# Computed surface energy, electron affinity and ionisation energy for films that contain nitrogen

We calculated the surface energy, electron affinity and ionisation energy of 9 films that contain nitrogen with PBEsol in SIESTA, and the results are listed below.

| crystal | crystal structure | film | surface energy (J/m²) | electron affinity (eV) | ionisation energy (eV) |
|---|---|---|---|---|---|
| Y2Sc3N5(010) | Immm | 7.0 Å | 1.25 | 3.02 | 3.09 |
| YSc2N3(10-10) | P-3m1 | 11.3 Å | 3.25 | 3.14 | 3.17 |
| ScN(001) | rock salt | 6.8 Å | 1.47 | 3.23 | 3.27 |
| Sc3AlN4(010) | C2/m | 6.2 Å | 2.82 | 2.34 | 3.27 |
| YScInN3(010) | Imm2 | 9.4 Å | 1.10 | 2.57 | 3.73 |
| Li2SnN2(11-20) | P-3m1 | 4.9 Å | 1.73 | 3.70 | 4.16 |
| BeInN(001) | Cmce | 7.5 Å | 1.88 | 4.31 | 4.45 |
| CdGeN2(11-20) | P3m1 | 9.8 Å | 0.72 | 4.75 | 4.87 |
| GaBN2(11-20) | R3m | 7.2 Å | 1.19 | 3.36 | 5.10 |

Looking down the electron affinity column, the largest value belongs to CdGeN2(11-20) (4.75 eV) and the smallest to Sc3AlN4(010) (2.34 eV). On the whole, crystals with a higher ionisation energy also have a larger electron affinity, though not every pair follows this. Not all crystals follow this pattern. The ionisation energy is higher for Sc3AlN4(010) (3.27 eV) than for Y2Sc3N5(010) (3.09 eV), whereas the electron affinity of Sc3AlN4(010) (2.34 eV) is smaller than that of Y2Sc3N5(010) (3.02 eV). The mean electron affinity is 2.86 eV among the 5 crystals that contain scandium, compared with 4.03 eV among the rest.